## Crystals with the Heusler structure and their electron–phonon coupling constant and density

Here we have 16 crystals with the Heusler structure, and for each one the table lists the electron–phonon coupling constant and density, which we calculated with PBEsol in the unnamed code.

```
crystal,electron–phonon coupling λ,density (g/cm³)
Al2NiRu,0.16,7.1
MgScZn2,0.25,4.9
Ta2WMo,0.26,16.2
TaNbMo2,0.26,11.9
ScInCu2,0.29,7.6
NbWMo2,0.29,12.3
TaNbW2,0.29,16.2
MgScCu2,0.37,5.2
ZrAlCu2,0.38,6.9
Ti2AlMo,0.43,5.8
Ti2RuMo,0.45,8.3
TiNbMo2,0.65,8.7
Al2CuIr,0.65,9.7
TiTaW2,0.67,15.4
TiTaMo2,0.69,11.0
TiTa2W,0.96,14.8
```

For electron–phonon coupling constant and density, there's no clear pattern across the table. For electron–phonon coupling constant, the two ends are TiTa2W at 0.96 and Al2NiRu at 0.16.